Data memo: ionisation energy, minimum direct gap and electron affinity of films that contain indium

For each of 12 films that contain indium, the ionisation energy, minimum direct gap and electron affinity were calculated with LDA using SIESTA and are given in the table below. The crystal structures were relaxed beforehand with a different method, PBE.

| crystal | crystal structure | film | ionisation energy (eV) | minimum direct gap (eV) | electron affinity (eV) |
|---|---|---|---|---|---|
| Sc2InN3(001) | Immm | 9.7 Å | 3.802 | 0.8 | 3.0 |
| AlIn2Sb3(100) | I-4m2 | 6.9 Å | 4.763 | 0.6 | 4.6 |
| InSb(11-20) | wurtzite | 9.4 Å | 4.875 | 0.9 | 4.0 |
| AlIn2N3(100) | Cmc2_1 | 5.1 Å | 4.953 | 0.3 | 4.7 |
| GaIn2N3(100) | Cmc2_1 | 5.2 Å | 5.089 | 0.2 | 4.9 |
| Al2InSb3(11-20) | P3m1 | 4.5 Å | 5.105 | 1.4 | 3.7 |
| GaIn2As3(11-20) | P3m1 | 6.4 Å | 5.141 | 0.8 | 4.6 |
| AlGaInAs3(010) | Imm2 | 8.3 Å | 5.168 | 1.1 | 4.1 |
| In5AsP4(11-20) | R3m | 8.5 Å | 5.293 | 1.1 | 4.2 |
| AlIn2AsP2(11-20) | P3m1 | 6.2 Å | 5.355 | 0.6 | 4.7 |
| Al2InP2N(11-20) | P3m1 | 3.7 Å | 5.832 | 2.1 | 3.8 |
| Al2GaInN4(010) | Cm | 6.5 Å | 5.872 | 1.6 | 4.3 |

The electron affinity and the minimum direct gap tend to move in opposite directions. Where the electron affinity is larger, the minimum direct gap is mostly smaller. Compare Al2GaInN4(010) and Sc2InN3(001). The electron affinity is 4.3 eV for Al2GaInN4(010) and 3.0 eV for Sc2InN3(001), and the minimum direct gap is 1.6 eV for Al2GaInN4(010) and 0.8 eV for Sc2InN3(001). The crystal with the larger electron affinity thus has the larger minimum direct gap, against the tendency. The electron affinity is largest for GaIn2N3(100), at 4.9 eV, and smallest for Sc2InN3(001), at 3.0 eV.